Values of change in volume per atom, distance to the site's neighbours and substitution energy for point defects in crystals that contain germanium

For 16 point defects in crystals that contain germanium, the table gives the change in volume per atom, distance to the site's neighbours and substitution energy, all calculated in CP2K at the LDA level.

```
crystal     crystal structure                                                             defect  change in volume (%)  mean distance to neighbours (Å)  substitution energy (eV)
Si5Ge2                   Imm2                                          C-doped, cell of 28 atoms                −4.832                           1.9763                     1.315
Ge                   P6_3/mmc                                          H-doped, cell of 48 atoms                −1.688                           2.3412                     1.756
GeBi2Te4                 R-3m                                          S-doped, cell of 28 atoms                −1.470                           2.7579                    −0.119
Ge2As2Te5               P-3m1                                         Ga-doped, cell of 36 atoms                −1.012                           2.9100                    −0.346
Si2Ge                    P3m1                                          P-doped, cell of 24 atoms                −0.946                           2.3323                     0.221
GeSn              zinc blende                                         In-doped, cell of 32 atoms                −0.066                           2.5898                     0.305
GeSb4Te7                P-3m1                                         Br-doped, cell of 36 atoms                −0.031                           3.1347                    −0.442
ZnGeP2                  P-4m2                                         Si-doped, cell of 32 atoms                 0.377                           2.3382                     1.253
Si7Ge6C                    R3                                         Al-doped, cell of 28 atoms                 0.654                           2.3996                     0.691
Ge4Sn                     R3m                                         Sb-doped, cell of 30 atoms                 0.813                           2.6130                     0.640
Si6GeSn                 P-42m                                         Sb-doped, cell of 32 atoms                 1.182                           2.5745                     0.837
Si3Ge3N8                   Pm                                          C-doped, cell of 28 atoms                 1.255                           1.8177                     3.708
Si3Ge2SnC2               Pmm2  Sb-doped, +3% biaxial strain in the (001) plane, cell of 32 atoms                 1.402                           2.6123                     0.001
SiGe2                   I-4m2                                         Sb-doped, cell of 30 atoms                 1.527                           2.5987                     0.970
Si4GeC                   P3m1                                         Sb-doped, cell of 24 atoms                 2.655                           2.4218                     0.831
Ca3GeO                  Pm-3m                                          S-doped, cell of 40 atoms                 4.389                           2.5120                     4.035
```

There is a general tendency here: the substitution energy is mostly lower where the distance to the site's neighbours is larger. Compare Sb-doped SiGe2 with P-doped Si2Ge. Although the distance to the site's neighbours of Sb-doped SiGe2 is larger (2.5987 Å against 2.3323 Å), its substitution energy is higher, at 0.970 eV against 0.221 eV. The 3 crystals that contain tellurium have a mean substitution energy of −0.302 eV, the others one of 1.274 eV. S-doped Ca3GeO comes out on top for substitution energy with 4.035 eV, while Br-doped GeSb4Te7 sits at the bottom with −0.442 eV.

Defects are treated as neutral here, and the energies are for atoms exchanged with the pure elements.